The table lists the Grüneisen parameter, linear thermal expansion coefficient at 300 K and band gap of 12 crystals of space group R-3m that contain sulfur, calculated with PBEsol in VASP 6.6.1.

```
crystal  Grüneisen parameter at 300 K  linear thermal expansion at 300 K (×10⁻⁶/K)  band gap (eV)
KLuS2                            1.34                                         14.7           2.10
RbLuS2                           1.34                                         14.2           2.07
KYS2                             1.36                                         15.0           2.17
NaLuS2                           1.39                                         16.7           2.08
RbScS2                           1.41                                         14.8           1.61
NaInS2                           1.45                                         18.0           1.79
NaTiS2                           1.54                                         16.6           0.00
NaBiS2                           1.58                                         20.6           1.39
YTlS2                            1.68                                         17.0           1.35
CsBiS2                           1.68                                         18.3           1.22
CdPb3S4                          2.19                                         18.4           0.50
PbSnS2                           2.32                                         20.8           0.00
```

Linear thermal expansion coefficient at 300 K and Grüneisen parameter mostly rise together here. One exception: NaBiS2 has a larger linear thermal expansion coefficient at 300 K than YTlS2 (20.6 ×10⁻⁶/K against 17.0 ×10⁻⁶/K), while its Grüneisen parameter is smaller (1.58 against 1.68). CsBiS2 (18.3 ×10⁻⁶/K) and CdPb3S4 (18.4 ×10⁻⁶/K) nearly match in linear thermal expansion coefficient at 300 K. In Grüneisen parameter they differ clearly, 1.68 against 2.19.

Measured band gaps are usually larger than those from PBEsol.